Calculated static permittivity and maximum zone-centre phonon frequency without LO shift for crystals that contain copper

The values below were calculated, not measured. They cover static permittivity and maximum zone-centre phonon frequency without LO shift for 10 crystals that contain copper and were obtained with PBE in VASP.

| crystal | structure | static relative permittivity | max. phonon at Γ, no LO shift (cm⁻¹) |
|---|---|---|---|
| Na3CuBr4 | P-43m | 5 | 173 |
| LiCuCl2 | P3m1 | 6 | 327 |
| CsCu3S2 | P-3m1 | 7 | 414 |
| Li5CuSO2 | P4/mmm | 10 | 651 |
| AlCuO2 | P6_3/mmc | 10 | 812 |
| AlGaCu2O4 | C2/m | 10 | 703 |
| ScInCu2O4 | P2/m | 12 | 643 |
| ScAlCu2O4 | P2/m | 12 | 693 |
| ScGaCu2O4 | P2/m | 13 | 664 |
| CuH | wurtzite | 14 | 1133 |

The highest maximum zone-centre phonon frequency without LO shift was found for CuH, at 1133 cm⁻¹. The lowest maximum zone-centre phonon frequency without LO shift was that of Na3CuBr4, at 173 cm⁻¹. A tendency showed between maximum zone-centre phonon frequency without LO shift and static permittivity: the two mostly rose together. The comparison of AlCuO2 with ScGaCu2O4 ran the other way. With 812 cm⁻¹ against 664 cm⁻¹, AlCuO2 had the higher maximum zone-centre phonon frequency without LO shift, yet its static permittivity of 10 was lower than the 13 of ScGaCu2O4.

Calculations of this kind do not show whether all of these crystals can be made, and some of them exist only on paper.